Band gap, ionisation energy and electron affinity across a set of films that contain phosphorus

We start from 13 films that contain phosphorus. For each of them the table gives the band gap, ionisation energy and electron affinity, calculated at the HSE06@PBE level with GPAW. Before the calculations, all structures were relaxed with a different method, PBEsol.

```
crystal          crystal structure    film  band gap (eV)  ionisation energy (eV)  electron affinity (eV)
Hg2P3Cl(001)                  C2/c  11.2 Å            0.6                    5.41                    4.86
Al5AsP4(100)                   I-4  17.4 Å            1.1                    5.57                    4.42
InP(110)               zinc blende  16.7 Å            1.7                    5.56                    3.91
AlBP2(11-20)                  P3m1   3.5 Å            1.9                    6.01                    4.10
AlIn2P3(010)                  Imm2  12.2 Å            1.9                    5.70                    3.77
AlInAsP(010)                    Cc   8.2 Å            2.0                    5.71                    3.75
Al3Ga2AsP4(010)                 Cm   7.8 Å            2.0                    5.96                    4.00
AlGaInP3(11-20)               P3m1   7.9 Å            2.0                    5.89                    3.88
ZnP2(001)                 P4_12_12  13.8 Å            2.2                    5.50                    3.30
GaP(10-10)                wurtzite   6.6 Å            2.2                    5.73                    3.53
AlIn3P4(11-20)                P3m1   8.1 Å            2.4                    5.89                    3.45
Ag3PS4(100)                 Pmn2_1  11.3 Å            2.9                    6.36                    3.43
BiPO4(001)                    Cmcm   3.6 Å            4.5                    8.13                    3.60
```

The electron affinity ranges from 3.30 eV for ZnP2(001) to 4.86 eV for Hg2P3Cl(001). Compare the band gap with the electron affinity: where the first is larger, the second is usually smaller. The tendency does not hold for BiPO4(001) and ZnP2(001). The band gap of BiPO4(001) is larger, 4.5 eV against 2.2 eV, but its electron affinity, 3.60 eV, is larger than that of ZnP2(001), 3.30 eV. Compare also Al3Ga2AsP4(010) with AlIn2P3(010). With 2.0 eV against 1.9 eV, Al3Ga2AsP4(010) has the larger band gap, while its electron affinity is larger: 4.00 eV for Al3Ga2AsP4(010) and 3.77 eV for AlIn2P3(010).